**The volume per atom and density of elemental crystals from calculation**

Using ABINIT 10.8.3, I obtained the volume per atom and density of 20 elemental crystals at the PBE+D3 level. These calculated values are listed in the table.

| crystal | volume per atom (Å³) | density (g/cm³) |
|---|---|---|
| Tl (hcp) | 29.91 | 11.35 |
| Sn (fcc) | 27.39 | 7.20 |
| Sb (I4/mmm) | 26.85 | 7.53 |
| In (I4/mmm) | 26.50 | 7.20 |
| Ge (P6_3/mmc) | 23.97 | 5.03 |
| Zr (hcp) | 22.51 | 6.73 |
| Hf (hcp) | 21.78 | 13.61 |
| As (R-3m) | 21.63 | 5.75 |
| Ge (Cmmm) | 19.10 | 6.31 |
| Ge (I4_1/amd) | 19.02 | 6.34 |
| Ge (hcp) | 18.71 | 6.45 |
| Ga (Cmcm) | 18.70 | 6.19 |
| Ga (P2_1/m) | 18.60 | 6.22 |
| Ga (I4/mmm) | 18.29 | 6.33 |
| Ta (hcp) | 18.15 | 16.55 |
| Al (hcp) | 16.23 | 2.76 |
| Pt (hcp) | 15.22 | 21.28 |
| Pd (hcp) | 14.74 | 11.99 |
| Ir (hcp) | 14.17 | 22.53 |
| Be (hcp) | 7.57 | 1.98 |

In this set, the volume per atom is largest for Tl and smallest for Be, at 29.91 Å³ and 7.57 Å³ respectively. Knowing the density of a crystal here gives no clear indication of its volume per atom. The density in g/cm³ is 1.6605 times the ratio of the mean atomic mass, in u, to the volume per atom, in Å³.